## The band gap and ionisation energy of films that contain yttrium

Each row of the table is one of 10 films that contain yttrium, with its band gap and ionisation energy as obtained from HSEsol calculations in VASP 6.6.1. The calculations start from structures that were relaxed earlier with PBE.

\begin{tabular}{lrrrr}
\hline
crystal & crystal structure & film & band gap (eV) & ionisation energy (eV) \\
\hline
Y3C2I(11-20) & P-3m1 & 5.6 Å & 0.28 & 3.221 \\
YScN2(001) & – & 9 Å, Y at the surface & 1.00 & 2.849 \\
YAl2N3(10-10) & P-3m1 & 13.4 Å & 1.15 & 2.853 \\
YIn2N3(010) & Immm & 9.7 Å & 1.18 & 4.662 \\
YSc3In3Bi2N9(010) & – & 7 Å, Bi at the surface & 1.25 & 4.159 \\
YScInN3(010) & – & 7 Å, Y at the surface & 2.24 & 4.553 \\
KYC4(010) & C2/m & 9.7 Å & 3.55 & 6.320 \\
LaYCu2O4(11-20) & – & 8 Å, Y at the surface & 3.78 & 5.611 \\
YScO3(11-20) & P3m1 & 7.1 Å & 4.19 & 5.570 \\
YAlO3(11-20) & R-3c & 10.6 Å & 5.50 & 7.646 \\
\hline
\end{tabular}

At 7.646 eV, the ionisation energy of YAlO3(11-20) is the highest in this set, while YScN2(001) has the lowest ionisation energy, 2.849 eV. As a general tendency, the ionisation energy and the band gap rise together: crystals whose ionisation energy is higher usually have a larger band gap. One exception is KYC4(010) compared with YScO3(11-20): its ionisation energy is higher, 6.320 eV against 5.570 eV, but its band gap of 3.55 eV is smaller than the 4.19 eV of YScO3(11-20). The 3 crystals that contain oxygen have a mean ionisation energy of 6.276 eV, against 4.088 eV for the rest.